**Calculation of bulk modulus, density and shear modulus for crystals that contain oxygen**

Calculations were carried out with SevenNet at the SevenNet-0 level for 15 crystals that contain oxygen. The bulk modulus, density and shear modulus obtained are listed below.

| crystal | bulk modulus (GPa) | density (g/cm³) | shear modulus (GPa) |
|---|---|---|---|
| HfGeO4 (Cmmm) | 207 | 7.786 | 106.18 |
| CuOsO3 (R-3c) | 205 | 9.406 | 34.75 |
| V3AlO6 (R3) | 181 | 4.461 | 41.31 |
| Ca2TaAlO6 (P4/mmm) | 181 | 5.366 | 98.33 |
| HfSnO3 (cubic perovskite) | 171 | 8.056 | 74.83 |
| MgTa2O6 (P-42_1m) | 165 | 7.470 | 79.05 |
| Nb2GeO6 (P-3m1) | 162 | 5.893 | 79.66 |
| Ba2SrTi3O9 (P-3m1) | 162 | 5.598 | 97.84 |
| MgZnO2 (R-3m) | 158 | 5.089 | 65.87 |
| Ba2TiTaO6 (Fm-3m) | 154 | 7.257 | 79.65 |
| Sr2LiRuO6 (I4/m) | 96 | 5.136 | 31.92 |
| GdSiO (R-3m) | 75 | 6.317 | 28.93 |
| Ca2CrWO8 (I-4m2) | 61 | 4.070 | 21.11 |
| LaCrPO (P4/nmm) | 59 | 5.752 | 35.23 |
| SrAs2H4O8 (P-1) | 36 | 3.306 | 18.83 |

A higher shear modulus is, in most cases, accompanied by a higher bulk modulus. A departure from this tendency is seen for Ba2TiTaO6 and CuOsO3. Although the shear modulus of Ba2TiTaO6 (79.65 GPa) is higher than that of CuOsO3 (34.75 GPa), its bulk modulus is lower, at 154 GPa against 205 GPa. For the 3 entries that contain strontium, the bulk modulus averages 98 GPa. The remaining entries average 148 GPa. No conclusion on whether each of these crystals can be made is drawn from calculations of this kind. Some exist only on paper.